Computed formation energy and band gap in crystals that contain bismuth

This table gives calculated values of the formation energy and band gap for 8 crystals that contain bismuth. The calculations used rev-vdW-DF2 as implemented in VASP.

| crystal | structure | formation energy (eV/atom) | band gap (eV) |
|---|---|---|---|
| FeBiSbTe4 | R3m | -0.0049 | 0.00 |
| PdBi2 | I4/mmm | -0.2025 | 0.00 |
| Bi4Te3Se3 | C2/m | -0.2853 | 0.00 |
| Bi6Te3Se4S2 | Cm | -0.3130 | 0.70 |
| NiBiSO2 | Pmm2 | -0.6086 | 0.00 |
| Hg3Bi2S2Cl8 | C2/m | -0.8449 | 2.85 |
| Mg3Bi2S2Cl8 | C2/m | -1.3248 | 1.83 |
| LuAl2BiO6 | P4/mmm | -2.8083 | 2.80 |

The highest formation energy in the table belongs to FeBiSbTe4 (-0.0049 eV/atom), the lowest to LuAl2BiO6 (-2.8083 eV/atom). The band gap and the formation energy broadly move in opposite directions: where the band gap is larger, the formation energy is mostly lower. The trend does not hold everywhere. Compared with NiBiSO2, Bi6Te3Se4S2 has a larger band gap (0.70 eV against 0.00 eV), but its formation energy is higher (-0.3130 eV/atom against -0.6086 eV/atom).